Calculated distance to the site's neighbours, maximum gap near the Fermi level and change in volume per atom for niobium-doped crystals

The distance to the site's neighbours, maximum gap near the Fermi level and change in volume per atom of 10 niobium-doped crystals were calculated with PBE, using VASP, and are collected in the table.

```
crystal   crystal structure                      defect  mean distance to neighbours (Å)  max. gap near the Fermi level (eV)  change in volume (%)
Na2WO4               spinel  Nb-doped, cell of 28 atoms                           1.8652                                4.76                  0.75
W3MoO12                P4mm  Nb-doped, cell of 32 atoms                           1.9336                                0.24                  1.13
TiGeO4                 Cmmm  Nb-doped, cell of 24 atoms                           1.9966                                1.22                  1.85
Si3Ge3N8                 C2  Nb-doped, cell of 28 atoms                           2.0005                                2.16                  2.50
Zr3HfO8               I-42m  Nb-doped, cell of 24 atoms                           2.0063                                3.18                  0.18
KLiTa2O6                 R3  Nb-doped, cell of 40 atoms                           2.0080                                2.63                  0.07
ZnWO4                  P2/c  Nb-doped, cell of 24 atoms                           2.0281                                2.88                  0.35
Zr2SeO3                Pmm2  Nb-doped, cell of 24 atoms                           2.0643                                1.32                 −1.19
Na6Sn2S7               C2/c  Nb-doped, cell of 30 atoms                           2.3227                                1.98                 −0.26
ZrPtSi         half-Heusler  Nb-doped, cell of 24 atoms                           2.5807                                1.29                 −0.77
```

With 2.50 %, Nb-doped Si3Ge3N8 shows the largest change in volume per atom of the crystals listed, whereas Nb-doped Zr2SeO3 shows the smallest change in volume per atom, −1.19 %. Across the table, distance to the site's neighbours and change in volume per atom tend to run in opposite directions: crystals with a larger distance to the site's neighbours mostly have a smaller change in volume per atom. Nb-doped Si3Ge3N8 and Nb-doped Na2WO4 depart from this tendency. Nb-doped Si3Ge3N8 has the larger distance to the site's neighbours (2.0005 Å against 1.8652 Å), yet its change in volume per atom (2.50 %) is larger than that of Nb-doped Na2WO4 (0.75 %).